The table below lists the calculated work function and density of states near the Fermi level of 10 films with (10-11) faces, obtained with HSE06 in the unnamed plane-wave code. All calculations start from structures that had already been relaxed with r2SCAN.

| crystal | crystal structure | film | work function (eV) | DOS within 0.2 eV of the Fermi level (states/eV per atom) |
|---|---|---|---|---|
| Pt3Ru2(10-11) | R-3m | 9.4 Å | 5.1 | 0.97 |
| VB2(10-11) | P6/mmm | 7.8 Å | 4.5 | 0.18 |
| Cu3Ge(10-11) | P6_3/mmc | 12.2 Å | 4.4 | 0.23 |
| FeSn(10-11) | P6/mmm | 8.4 Å | 4.3 | 0.32 |
| HfB2(10-11) | P6/mmm | 19.2 Å | 4.3 | 0.13 |
| Ta6V7(10-11) | R-3m | 12.8 Å | 4.0 | 0.66 |
| Ti(10-11) | P6/mmm | 11.4 Å | 4.0 | 0.74 |
| ZrB2(10-11) | P6/mmm | 6.5 Å | 4.0 | 0.23 |
| Ta6Nb(10-11) | R-3 | 8.2 Å | 4.0 | 0.92 |
| MgB2(10-11) | P6/mmm | 6.3 Å | 3.7 | 0.28 |

The largest work function in the table belongs to Pt3Ru2(10-11) (5.1 eV), and the smallest to MgB2(10-11) (3.7 eV). Within this table, the work function and the density of states near the Fermi level show no clear relation to each other.